**Calculated density of states near the Fermi level and mean nearest-neighbour distance for crystals that contain ruthenium**

For 11 crystals that contain ruthenium, we calculated the density of states near the Fermi level and mean nearest-neighbour distance with PBE in GPAW, and the results are collected below. No calculation is needed for the mean atomic mass, which is fixed by the chemical formula.

| crystal | structure | DOS within 0.2 eV of the Fermi level (states/eV per atom) | mean atomic mass (u) | mean nearest-neighbour distance (Å) |
|---|---|---|---|---|
| ZnRuB4 | Pmm2 | 0.386 | 35 | 1.90 |
| LaRu2P2 | I4/mmm | 0.541 | 81 | 2.52 |
| SrRuN2 | P4/nmm | 0.599 | 54 | 2.10 |
| V6RuGe | Pm-3 | 0.923 | 60 | 2.44 |
| RhRu2 | C2/c | 0.940 | 102 | 2.66 |
| TiTaAlRu | P4mm | 1.138 | 89 | 2.72 |
| PtRu3 | Pmm2 | 1.151 | 125 | 2.68 |
| TaCoRu2 | P4/mmm | 1.154 | 111 | 2.70 |
| Ru6GePb | P-6m2 | 1.357 | 111 | 2.72 |
| MgRu | P4/mmm | 1.487 | 63 | 2.73 |
| IrRu | CsCl type | 1.776 | 147 | 2.67 |

The mean nearest-neighbour distance and the density of states near the Fermi level go roughly together in this table, in that a larger mean nearest-neighbour distance usually comes with a higher density of states near the Fermi level. Comparing TiTaAlRu and IrRu shows an exception. The mean nearest-neighbour distance is larger for TiTaAlRu (2.72 Å) than for IrRu (2.67 Å). The density of states near the Fermi level, however, is lower for TiTaAlRu (1.138 states/eV per atom) than for IrRu (1.776 states/eV per atom). RhRu2 and IrRu have almost the same mean nearest-neighbour distance (2.66 Å and 2.67 Å), but their density of states near the Fermi level differs clearly: 0.940 states/eV per atom against 1.776 states/eV per atom. The density of states near the Fermi level ranges from 0.386 states/eV per atom for ZnRuB4 up to 1.776 states/eV per atom for IrRu.